Using VASP 6.6.1 at the r2SCAN+D4 level, we calculated the band gaps of 12 crystals that contain tellurium. The values are listed below. The geometries come from an earlier relaxation with PBEsol. The mean atomic mass is not a result of the calculations. It follows directly from the chemical formula.

\begin{tabular}{lrrr}
\hline
crystal & structure & band gap (eV) & mean atomic mass (u) \\
\hline
Hg4TeS3 & P-4m2 & 0.0 & 128 \\
Hg5TeSe4 & I-4m2 & 0.0 & 145 \\
HgTe & wurtzite & 0.0 & 164 \\
NaLiTe2 & P6\_3/mmc & 0.3 & 71 \\
Cd3Te2Se & C2 & 0.5 & 112 \\
Zn2Cd3Te2S3 & Cm & 1.2 & 82 \\
Cd4Te3Se & P6\_3mc & 1.2 & 114 \\
Zn2Cd3TeSeS3 & P1 & 1.4 & 77 \\
ZnTe & zinc blende & 1.9 & 96 \\
MgZnTe2 & R3m & 1.9 & 86 \\
ZnBe3Te4 & P-43m & 2.2 & 75 \\
Mg4Te2SeS & Cm & 2.5 & 58 \\
\hline
\end{tabular}

- The 3 crystals that contain mercury have a mean band gap of 0.0 eV, compared with 1.5 eV for the others.
- Crystals with a higher mean atomic mass tend to have a smaller band gap, although the trend is not perfect.
- Compare ZnTe with NaLiTe2: ZnTe has the higher mean atomic mass (96 u against 71 u) but the larger band gap (1.9 eV against 0.3 eV).